**Table: density, band gap and volume per atom of crystals of two elements**

This table gives calculated values of the density, band gap and volume per atom for 6 crystals of two elements. All calculations were carried out with RPBE+D4 in the unnamed plane-wave code.

| crystal | density (g/cm³) | band gap (eV) | volume per atom (Å³) |
|---|---|---|---|
| GaN (zinc blende) | 6.184 | 1.9 | 11.24 |
| AlSb (zinc blende) | 4.310 | 1.3 | 28.65 |
| AlAs (zinc blende) | 3.786 | 1.5 | 22.35 |
| AlN (wurtzite) | 3.313 | 4.4 | 10.27 |
| AlN (zinc blende) | 3.309 | 3.4 | 10.29 |
| AlP (zinc blende) | 2.415 | 1.6 | 19.92 |

If the crystals are sorted by band gap, they fall in exactly the reverse order to that obtained when sorting by volume per atom, without exception.

Calculations with RPBE+D4 usually give band gaps that are smaller than the measured values.